### The Poisson's ratio, Young's modulus, maximum zone-centre phonon frequency without LO shift and transverse speed of sound of crystals of three elements

Here the calculated Poisson's ratio, Young's modulus, maximum zone-centre phonon frequency without LO shift and transverse speed of sound are shown for 8 crystals of three elements. The values come from HSE06 calculations carried out in the unnamed code.

\begin{tabular}{lrrrrr}
\hline
crystal & structure & Poisson's ratio & Young's modulus (GPa) & max. phonon at Γ, no LO shift (cm⁻¹) & transverse speed of sound (km/s) \\
\hline
Ti2VC3 & Immm & 0.20 & 541.54 & 720 & 6.511 \\
HfTi2C3 & Immm & 0.20 & 473.09 & 699 & 4.998 \\
Zr2VC3 & P-3m1 & 0.21 & 465.43 & 674 & 5.432 \\
Al4GaIr5 & P4/mmm & 0.29 & 322.73 & 451 & 2.977 \\
Al3Ni2Ru & P4/mmm & 0.25 & 275.84 & 403 & 4.042 \\
HfTi2N & Cmmm & 0.23 & 272.48 & 655 & 3.701 \\
NbAl10W & P312 & 0.19 & 232.96 & 400 & 4.490 \\
Sc3CuO & Pm-3m & 0.20 & 195.33 & 466 & 4.317 \\
\hline
\end{tabular}

Of the crystals in the table, Ti2VC3 has the highest maximum zone-centre phonon frequency without LO shift, at 720 cm⁻¹, and NbAl10W has the lowest, at 400 cm⁻¹. Across most of the table, the crystals with a higher Young's modulus are also the ones with a higher maximum zone-centre phonon frequency without LO shift. One exception is Al4GaIr5 compared with HfTi2N: its Young's modulus is higher, 322.73 GPa against 272.48 GPa, but its maximum zone-centre phonon frequency without LO shift of 451 cm⁻¹ is lower than the 655 cm⁻¹ of HfTi2N. Likewise, Al3Ni2Ru has a higher Young's modulus than Sc3CuO (275.84 GPa and 195.33 GPa), while its maximum zone-centre phonon frequency without LO shift is lower than that of Sc3CuO (403 cm⁻¹ and 466 cm⁻¹). A similar Young's modulus does not mean a similar maximum zone-centre phonon frequency without LO shift here. The Young's modulus is 275.84 GPa for Al3Ni2Ru and 272.48 GPa for HfTi2N, while the maximum zone-centre phonon frequency without LO shift is 403 cm⁻¹ and 655 cm⁻¹. The 3 crystals that contain aluminium have a mean maximum zone-centre phonon frequency without LO shift of 418 cm⁻¹, against 643 cm⁻¹ for the rest.